We calculated the maximum atomic spin moments for 9 crystals that contain vanadium and collected the results in the table below. The method was LAK, and the program was VASP. Before these calculations, the crystal structures had been relaxed with r2SCAN. We did not calculate the mean atomic mass. It came straight from the formula of each crystal.

\begin{tabular}{lrrr}
\hline
crystal & structure & mean atomic mass (u) & max. spin moment of an atom (μB) \\
\hline
HfVO4 & P2\_12\_12 & 48.9 & 1.07 \\
HfVMo2O8 & P-4m2 & 45.8 & 1.78 \\
VWO5 & Pmn2\_1 & 45.0 & 0.95 \\
ZrVN2 & P4/mmm & 42.5 & 1.95 \\
V3WO8 & Cmmm & 38.7 & 1.70 \\
HfV3O8 & C222 & 38.3 & 1.18 \\
RbV2O5 & Pmmn & 33.4 & 0.59 \\
VCrO3 & R3c & 30.2 & 2.96 \\
VO2 & P4\_2/mnm & 27.6 & 1.12 \\
\hline
\end{tabular}

We looked for a trend between the maximum atomic spin moment and the mean atomic mass and did not find one in this table. Looking down the maximum atomic spin moment column, we found the largest value for VCrO3 (2.96 μB) and the smallest for RbV2O5 (0.59 μB).